Calculated density and elastic constant C12 of crystals of space group P3m1

Here we summarize PET-MAD-S 1.6+D3(BJ) calculations in UPET of the density and elastic constant C12 for 13 crystals of space group P3m1.

\begin{tabular}{lrr}
\hline
crystal & density (g/cm³) & C12 (GPa) \\
\hline
MgZn3S4 & 3.612 & 56 \\
Al2InP2N & 3.687 & 68 \\
Mg2Cd4TeS5 & 4.253 & 45 \\
Al4GaInAs6 & 4.381 & 48 \\
GaAlN2 & 4.795 & 128 \\
Zn2TeS & 5.123 & 43 \\
AlGaInSb3 & 5.220 & 31 \\
Ga2In2TeSe3 & 5.371 & 22 \\
ZnCdAsI & 5.464 & 30 \\
Sn4Te3SeS4 & 5.483 & 38 \\
GaInSb2 & 5.654 & 32 \\
Hf4SeS7 & 6.202 & 26 \\
Bi5SbTe6 & 7.787 & 19 \\
\hline
\end{tabular}

The elastic constant C12 and the density tend to move in opposite directions, so a higher elastic constant C12 usually comes with a lower density. Compare GaInSb2 and Ga2In2TeSe3. The elastic constant C12 is higher for GaInSb2 (32 GPa against 22 GPa), but the density of GaInSb2 is higher (5.654 g/cm³ against 5.371 g/cm³), contrary to the trend.